Calculations with PBEsol in VASP gave the elastic constant C33 and maximum zone-centre phonon frequency without LO shift of 7 crystals that contain sulfur, which are listed in the table.

| crystal | C33 (GPa) | max. phonon at Γ, no LO shift (cm⁻¹) |
|---|---|---|
| CaYAsS (P4/mmm) | 162 | 254 |
| ZnInPS (R3m) | 128 | 342 |
| Zn3TeSeS (P3m1) | 117 | 303 |
| Cd2SeS (R-3m) | 117 | 218 |
| Al3CuAs2S2 (P-4m2) | 108 | 431 |
| CdPbSeS (R3m) | 93 | 203 |
| Mg3HgTe2S2 (P3m1) | 64 | 358 |

Across the entries, the maximum zone-centre phonon frequency without LO shift and the elastic constant C33 varied without a clear pattern between them. The maximum zone-centre phonon frequency without LO shift was highest for Al3CuAs2S2, with 431 cm⁻¹, and lowest for CdPbSeS, with 203 cm⁻¹. Calculations of this kind left open whether all these crystals can be made. Several of them are known only as computed structures.